The table lists the mean nearest-neighbour distance, minimum direct gap and electron affinity of 8 films that contain aluminium, calculated with PBE in the unnamed code.

\begin{tabular}{lrrrrr}
\hline
crystal & crystal structure & film & mean nearest-neighbour distance (Å) & minimum direct gap (eV) & electron affinity (eV) \\
\hline
AlBN2(010) & Pmc2\_1 & 20.1 Å & 1.6651 & 2.2 & 3.1 \\
Al3GaInAs5(11-20) & R3m & 4.1 Å & 2.4417 & 1.9 & 3.6 \\
TaAlN2O(010) & Cc & 9.2 Å & 1.8117 & 1.4 & 3.7 \\
AlP(10-10) & wurtzite & 13.5 Å & 2.3463 & 1.9 & 3.9 \\
Al2InN3(11-20) & P3m1 & 9.8 Å & 1.9050 & 1.1 & 4.1 \\
Al2BiAs(11-20) & P3m1 & 6.4 Å & 2.5396 & 0.6 & 4.4 \\
AlInCu2O4(10-10) & P-3m1 & 13.5 Å & 1.9045 & 0.7 & 4.6 \\
Al3As2P(11-20) & P3m1 & 6.0 Å & 2.4086 & 0.5 & 5.1 \\
\hline
\end{tabular}

The electron affinity ranges from 3.1 eV for AlBN2(010) to 5.1 eV for Al3As2P(11-20). Most crystals with a larger electron affinity show a smaller minimum direct gap, although the pattern is not strict. Compare AlP(10-10) and TaAlN2O(010): the electron affinity is 3.9 eV for AlP(10-10) and 3.7 eV for TaAlN2O(010), yet the minimum direct gap of AlP(10-10), 1.9 eV, is larger than that of TaAlN2O(010), 1.4 eV. For the 3 crystals that contain nitrogen, the mean electron affinity comes to 3.6 eV. The remaining crystals average 4.3 eV.